For 13 crystals that contain tin, the mean nearest-neighbour distance, density, formation energy and minimum direct gap given below were calculated with WC using SIESTA.

| crystal | mean nearest-neighbour distance (Å) | density (g/cm³) | formation energy (eV/atom) | minimum direct gap (eV) |
|---|---|---|---|---|
| BaZr2SnO6 (Pmm2) | 2.165 | 6.1 | -3.12 | 3.05 |
| Ba4TiSnO8 (C2/m) | 2.199 | 6.4 | -2.97 | 2.90 |
| Sr2HfSnO6 (P4/mmm) | 2.210 | 6.9 | -2.94 | 2.66 |
| Sr2ZrSnO6 (P4/mmm) | 2.214 | 5.8 | -2.96 | 2.63 |
| Zr2SnPb3O9 (Pm) | 2.122 | 8.2 | -2.22 | 2.56 |
| TiSnPb2O6 (R3m) | 2.090 | 8.6 | -1.95 | 2.51 |
| Ba3Ti2SnO9 (Cmmm) | 2.146 | 6.5 | -3.11 | 2.43 |
| Mg2GeSnO6 (C2/m) | 2.003 | 5.4 | -2.02 | 1.88 |
| SnS (Pnma) | 2.664 | 5.2 | -0.57 | 0.67 |
| Ge3Sn3N8 (Pm) | 1.918 | 5.7 | 0.03 | 0.51 |
| Si5Ge6Sn (Cm) | 2.426 | 4.2 | 0.04 | 0.36 |
| ZnCdSnO4 (Imma) | 2.062 | 6.6 | -1.44 | 0.31 |
| RbSnI3 (cubic perovskite) | 3.350 | 4.1 | -1.14 | 0.20 |

Among these crystals the formation energy is highest for Si5Ge6Sn (0.04 eV/atom) and lowest for BaZr2SnO6 (-3.12 eV/atom). Crystals with a larger minimum direct gap generally have a lower formation energy. Although the minimum direct gap of Sr2HfSnO6 is larger than that of Ba3Ti2SnO9 (2.66 eV against 2.43 eV), its formation energy is higher (-2.94 eV/atom against -3.11 eV/atom). The comparison of SnS with ZnCdSnO4 also runs counter to the tendency. The minimum direct gap of SnS is larger (0.67 eV against 0.31 eV), while its formation energy (-0.57 eV/atom) is higher than that of ZnCdSnO4 (-1.44 eV/atom). The 9 crystals that contain oxygen have a mean formation energy of -2.53 eV/atom, the others one of -0.41 eV/atom.